For 11 crystals of two elements, the volume per atom and formation energy were computed with PET-MAD-S 1.6 in UPET, and the results appear in the table. No calculation was needed for the mean atomic mass, which followed from each formula.

| crystal | mean atomic mass (u) | volume per atom (Å³) | formation energy (eV/atom) |
|---|---|---|---|
| HfS2 (P2_1/c) | 80.9 | 20.328 | -1.7418 |
| Nb2S5 (Pbam) | 49.4 | 27.530 | -0.7799 |
| Zr2Ga (I4/mcm) | 84.1 | 20.576 | -0.5632 |
| TiPd (R-3m) | 77.1 | 15.503 | -0.3619 |
| ZrCu (Cmcm) | 77.4 | 17.531 | -0.1429 |
| Cu2Au (cubic Laves) | 108.0 | 13.381 | 0.0304 |
| Ga2Ag (I4/mmm) | 82.4 | 17.279 | 0.0665 |
| Ru3Mo (Pmmm) | 99.8 | 14.117 | 0.0920 |
| Ge7Pb (P3m1) | 89.5 | 25.290 | 0.1129 |
| Si2Sn (P3m1) | 58.3 | 24.791 | 0.1488 |
| InC (P6_3/mmc) | 63.4 | 16.003 | 1.2863 |

No clear link between the volume per atom and the formation energy emerged from these values. The highest formation energy belonged to InC (1.2863 eV/atom), the lowest to HfS2 (-1.7418 eV/atom).